# Calculated maximum atomic spin moment and gap between filled and empty levels of point defects in crystals that contain tungsten

This table gives the maximum atomic spin moment and gap between filled and empty levels of 6 point defects in crystals that contain tungsten. The values come from PBE calculations run in SIESTA 5.4.2. A prior relaxation with PBEsol provided the structures for these calculations.

```
crystal   crystal structure                                     defect  max. spin moment of an atom (μB)  gap between filled and empty levels (eV)
WO3               ReO3 type                W vacancy, cell of 31 atoms                               0.8                                       0.0
Li2ZrWO6                 R3         Li-on-W antisite, cell of 40 atoms                               0.7                                       0.0
ZnWO4                  P2/c           F interstitial, cell of 25 atoms                               0.6                                       1.1
Ba2CaWO6               I4/m           F interstitial, cell of 31 atoms                               0.5                                       1.2
W3MoO12                  P4  W vacancy (site 3 of 3), cell of 31 atoms                               0.3                                       0.1
WMoO6                  P4mm  O vacancy (next to 1 W), cell of 31 atoms                               0.0                                       0.0
```

In this table, the maximum atomic spin moment does not follow the gap between filled and empty levels in any clear way.